## Films with (110) faces that contain germanium: band gap, electron affinity and ionisation energy

Given below are band gap, electron affinity and ionisation energy of 8 films with (110) faces that contain germanium, as calculated with PBE using CP2K 2026.2. The geometries used here come from an earlier relaxation with PBEsol.

| crystal | crystal structure | film | band gap (eV) | electron affinity (eV) | ionisation energy (eV) |
|---|---|---|---|---|---|
| Zn2GeO4(110) | I-42d | 12.6 Å | 2.06 | 5.42 | 7.5 |
| SiGeO4(110) | I4_1md | 6.5 Å | 3.01 | 5.45 | 8.5 |
| Si3Ge(110) | Pmn2_1 | 10.4 Å, H-capped | 1.39 | 3.54 | 4.9 |
| Ge(110) | Ia-3 | 7.4 Å, H-capped | 0.56 | 3.93 | 4.5 |
| GeSnO4(110) | I4_1md | 6.9 Å | 1.72 | 6.33 | 8.1 |
| GeSe2(110) | I-42d | 10.2 Å | 1.36 | 4.50 | 5.9 |
| TiPtGe(110) | half-Heusler | 12.5 Å | 0.16 | 4.08 | 4.2 |
| SiGe(110) | zinc blende | 7.9 Å, H-capped | 1.37 | 3.29 | 4.7 |

A tendency is seen: as the ionisation energy rises, the band gap mostly rises with it. Compare GeSnO4(110) (ionisation energy 8.1 eV, band gap 1.72 eV) with Zn2GeO4(110) (ionisation energy 7.5 eV, band gap 2.06 eV). GeSnO4(110) has the higher ionisation energy, yet the smaller band gap. The band gap ranges from 0.16 eV for TiPtGe(110) to 3.01 eV for SiGeO4(110).